**Density of states near the Fermi level and work function of films that contain nitrogen**

Data: density of states near the Fermi level and work function of 10 films that contain nitrogen, each value calculated in SIESTA 5.4.2 with RPBE. The geometries come from an earlier relaxation with PBE.

```
crystal          crystal structure    film  DOS within 0.2 eV of the Fermi level (states/eV per atom)  work function (eV)
TiN(001)                 rock salt   8.5 Å                                                      0.530                 2.5
HfTi2N3(001)                  Immm   9.3 Å                                                      0.350                 2.9
TaNb5N6(10-10)               P-62m   4.4 Å                                                      0.832                 3.2
HfN(001)                 rock salt  18.2 Å                                                      0.293                 1.8
Hf3TiNb2N6(100)               C2/m   6.7 Å                                                      0.356                 2.0
Nb2CN(100)                    C2/m   6.7 Å                                                      0.452                 2.9
Ca2WN2(010)                   C2/m  10.3 Å                                                      0.454                 2.2
Ti2Mo2CN(100)                I-4m2   8.5 Å                                                      0.747                 3.3
Zr2CN(010)                    C2/m   6.6 Å                                                      0.530                 2.5
TiNb3N4(11-20)               P-6m2   5.9 Å                                                      0.606                 3.4
```

Crystals with a higher density of states near the Fermi level mostly have a larger work function as well. Ca2WN2(010) and HfTi2N3(001) run against this tendency. Ca2WN2(010) has the higher density of states near the Fermi level, 0.454 states/eV per atom against 0.350 states/eV per atom, but its work function, 2.2 eV, is smaller than the 2.9 eV of HfTi2N3(001). Mean density of states near the Fermi level: 0.333 states/eV per atom for the 3 crystals that contain hafnium, 0.593 states/eV per atom for the rest.